For 7 crystals of two elements, the bulk modulus, shear modulus and elastic constant C11 were calculated with rSCAN using VASP 6.6.1, and the results are collected in the following table.

| crystal | bulk modulus (GPa) | shear modulus (GPa) | C11 (GPa) |
|---|---|---|---|
| CaO (rock salt) | 118.7 | 82 | 240 |
| InN (wurtzite) | 143.1 | 60 | 231 |
| SnO2 (rutile) | 216.3 | 100 | 263 |
| PbS (rock salt) | 60.2 | 33 | 143 |
| Si2Ge (I4_1/amd) | 89.4 | 66 | 186 |
| CdO (rock salt) | 149.9 | 54 | 225 |
| TiN (rock salt) | 311.7 | 201 | 643 |

With 311.7 GPa, TiN shows the highest bulk modulus of the set, whereas PbS, at 60.2 GPa, shows the lowest bulk modulus. In most cases, a crystal with a higher bulk modulus also has a higher elastic constant C11. An exception to the tendency is found in CdO and CaO, where the bulk modulus is higher for CdO (149.9 GPa versus 118.7 GPa) while the elastic constant C11 of CdO is lower (225 GPa versus 240 GPa).